Minimum direct gaps for a set of crystals that contain gallium: calculated values

For 8 crystals that contain gallium, the minimum direct gaps were calculated with PW91 using PySCF. The results are collected in the following table. The atomic positions and cell parameters were fixed at the result of a preceding relaxation with PBEsol. Unlike the other columns, the mean atomic mass is derived from the formula alone and was not calculated.

```
crystal	structure	mean atomic mass (u)	minimum direct gap (eV)
GaP	zinc blende	50	1.801
AlGa3As2P2	P3m1	56	0.864
GaInP2	P3m1	62	0.617
AlGaSbP	Pmm2	62	0.391
AlGa3P4	P3m1	45	1.434
GaAl3As4	P-43m	56	1.306
Sr2TaGaO6	Fm-3m	52	4.030
GaCuTe2	I-42d	97	0.256
```

Of the crystals in the table, Sr2TaGaO6 has the largest minimum direct gap at 4.030 eV, and GaCuTe2 the smallest at 0.256 eV. Across the table, the minimum direct gap tends to decrease as the mean atomic mass increases, though not in every case. The tendency does not hold for Sr2TaGaO6 and AlGa3P4: with 52 u the mean atomic mass of Sr2TaGaO6 is higher than the 45 u of AlGa3P4, while the minimum direct gap of Sr2TaGaO6, 4.030 eV, is larger than that of AlGa3P4, 1.434 eV. Whether all of these crystals can actually be prepared is not determined by the calculations, and several of them exist only on paper.